The data set covers 7 phosphorus-doped crystals. For each of them the table gives the change in volume per atom, distance to the site's neighbours and substitution energy, calculated with SevenNet-0 in SevenNet 0.13.0.

```
crystal    crystal structure                                                            defect  change in volume (%)  mean distance to neighbours (Å)  substitution energy (eV)
Ca6Pb2SeN              Fm-3m                                         P-doped, cell of 40 atoms                −0.119                           2.7489                     1.142
Hf4CN3                  R-3m                                         P-doped, cell of 32 atoms                 2.947                           2.4462                     2.683
PdTe2              CdI2 type                                         P-doped, cell of 27 atoms                −0.322                           2.4092                     0.448
Si5C                   P-6m2                                         P-doped, cell of 36 atoms                −0.581                           2.2998                    −0.731
YScTa2O8                  P2                                         P-doped, cell of 24 atoms                 4.269                           2.2873                     6.714
Ba2TiNbO6             P4/mmm                                         P-doped, cell of 30 atoms                 4.370                           2.2685                     5.549
SiC                    I-4m2  P-doped, +1% biaxial strain in the (001) plane, cell of 32 atoms                 2.501                           2.2103                     1.435
```

In this table P-doped YScTa2O8 reaches the highest substitution energy, 6.714 eV, while P-doped Si5C has the lowest substitution energy, −0.731 eV. Crystals with a larger change in volume per atom mostly have a higher substitution energy as well.

Against this tendency, the substitution energy of P-doped Ba2TiNbO6 (5.549 eV) is lower than that of P-doped YScTa2O8 (6.714 eV), although P-doped Ba2TiNbO6 has a larger change in volume per atom (4.370 % against 4.269 %). I split the table into the 3 crystals that contain carbon and the others. The mean substitution energy is 1.129 eV for the first group and 3.463 eV for the second. The defects are neutral, and their energies are for atoms exchanged with the pure elements.